Below are lattice parameter a and effective hole mass of 10 crystals of space group P4/mmm that contain oxygen, all computed with LDA in SIESTA.

| crystal | a (Å) | hole mass (mₑ) |
|---|---|---|
| ZrPbSeO2 | 4.1221 | 0.2 |
| HfTiPb2O6 | 4.0018 | 0.4 |
| TaAlPb2O6 | 3.9093 | 0.4 |
| TiSnPb2O6 | 3.9934 | 0.5 |
| InSb2BrO4 | 3.7398 | 0.7 |
| CaHfAl2O6 | 3.5954 | 0.8 |
| Sr2LiAuO4 | 5.6375 | 1.2 |
| Ba2ZrSnO6 | 4.1433 | 1.3 |
| ZrSnPb2O6 | 4.1073 | 1.6 |
| BaHfAl2O6 | 3.6978 | 2.1 |

The effective hole mass is largest for BaHfAl2O6, at 2.1 mₑ, and smallest for ZrPbSeO2, at 0.2 mₑ. In this table, effective hole mass and lattice parameter a show no clear relation.